Debye temperature and Young's modulus of crystals of space group Cm that contain tellurium

For 7 crystals of space group Cm that contain tellurium I ran SevenNet-0+D3(BJ) calculations in SevenNet 0.13.0 to get the Debye temperature and Young's modulus. The values are in the table.

```
crystal      elastic Debye temperature (K)  Young's modulus (GPa)
HgCdTe2                                113                   22.6
ZnCd2HgTe4                             124                   24.5
Mn2Cd2Te3Se                            133                   23.2
MnZnCd2Te4                             134                   24.8
Sb4Te5Se                               147                   33.5
ZnCdTe2                                148                   30.8
Ga4GeSb2Te                             167                   33.4
```

Crystals with a higher Young's modulus mostly have a higher Debye temperature as well, though not in every case. Compare ZnCd2HgTe4 and Mn2Cd2Te3Se. The Young's modulus of ZnCd2HgTe4 is higher (24.5 GPa against 23.2 GPa), and still its Debye temperature is lower (124 K against 133 K). Of all rows, Ga4GeSb2Te shows the highest Debye temperature, at 167 K. The lowest Debye temperature belongs to HgCdTe2, at 113 K.